## Point defects in crystals that contain iodine: gap between filled and empty levels and change in volume per atom

Values: gap between filled and empty levels and change in volume per atom of 9 point defects in crystals that contain iodine, obtained from r2SCAN calculations run in VASP 6.6.1.

```
crystal    crystal structure                      defect  gap between filled and empty levels (eV)  change in volume (%)
NaAlI4                  Pnma  Mg-doped, cell of 24 atoms                                       1.0                  0.99
Y3C2I                  P-3m1   P-doped, cell of 24 atoms                                       0.0                  2.73
BaIF                  P4/nmm                     12.5% S                                       1.2                 -1.26
KI                 rock salt  Ag-doped, cell of 32 atoms                                       3.7                 -1.46
KIF4                  I4/mcm  Te-doped, cell of 24 atoms                                       1.6                 -0.41
InI                     Cmcm  Cd-doped, cell of 28 atoms                                       0.0                 -2.43
ZnI2O6                  P2_1                    12.5% Si                                       0.3                 -3.45
CsRbSnI6               F-43m  Ga-doped, cell of 36 atoms                                       0.0                 -2.03
NaCa2TlI6               Amm2  Cl-doped, cell of 30 atoms                                       3.8                 -1.66
```

Sorting by change in volume per atom gives no clear order in gap between filled and empty levels.